### Table of mean nearest-neighbour distance and maximum atomic spin moment for crystals of space group R-3m

Calculated data: mean nearest-neighbour distance and maximum atomic spin moment of 14 crystals of space group R-3m. Method: PBEsol. Program: VASP.

| crystal | mean nearest-neighbour distance (Å) | max. spin moment of an atom (μB) |
|---|---|---|
| GdYSb2 | 3.070 | 6.79 |
| RbGdSe2 | 3.017 | 6.78 |
| Cs4MnAs2Cl12 | 2.645 | 4.31 |
| MnS | 2.517 | 4.04 |
| ScMn3S4 | 2.534 | 3.96 |
| MnFeCo3Pd3 | 2.606 | 3.31 |
| Li2Cr3SO8 | 1.880 | 2.66 |
| Fe2Co3Ni3 | 2.371 | 2.62 |
| Fe2NiCu | 2.478 | 2.39 |
| Fe6Si | 2.391 | 2.25 |
| Co2Cu2Ag | 2.476 | 1.61 |
| NiRh | 2.559 | 0.64 |
| Ta8NiC4S8 | 2.282 | 0.45 |
| VCo2Ni | 2.398 | 0.37 |

The maximum atomic spin moment of GdYSb2 is 6.79 μB, the largest here. The maximum atomic spin moment of VCo2Ni is 0.37 μB, the smallest here. The maximum atomic spin moment follows the mean nearest-neighbour distance in most cases. A larger mean nearest-neighbour distance tends to mean a larger maximum atomic spin moment. Compare NiRh with Li2Cr3SO8. NiRh has the larger mean nearest-neighbour distance (2.559 Å against 1.880 Å), but its maximum atomic spin moment is smaller (0.64 μB against 2.66 μB). The 5 crystals that contain nickel have a mean maximum atomic spin moment of 1.29 μB. The others have a mean maximum atomic spin moment of 3.97 μB. Similar mean nearest-neighbour distance does not mean similar maximum atomic spin moment here. MnFeCo3Pd3 and NiRh have 2.606 Å and 2.559 Å, but 3.31 μB and 0.64 μB.